## Crystals of space group Cm and their calculated density and mean nearest-neighbour distance

The table below lists the density and mean nearest-neighbour distance of 8 crystals of space group Cm, all calculated with PET-OMAD-S+D3(BJ) in UPET.

| crystal | density (g/cm³) | mean nearest-neighbour distance (Å) |
|---|---|---|
| WMoSe2S2 | 7.875 | 2.42 |
| La2TaSbO8 | 7.110 | 2.03 |
| Y2ScInN4 | 6.391 | 2.28 |
| Y2ScGaN4 | 5.926 | 2.17 |
| Y2ScAlN4 | 5.309 | 2.14 |
| AlGaO3 | 4.884 | 1.82 |
| ScAl4GaIn2N8 | 4.875 | 1.92 |
| ScAl2N3 | 3.445 | 1.91 |

There is a general tendency for the density to be higher in crystals whose mean nearest-neighbour distance is larger. This is not without exceptions. Y2ScGaN4, whose mean nearest-neighbour distance of 2.17 Å is larger than that of La2TaSbO8 (2.03 Å), has a density of 5.926 g/cm³, which is lower than the 7.110 g/cm³ of La2TaSbO8. Whether every crystal listed here can be made is not something these calculations reveal, and some are known only as computed structures.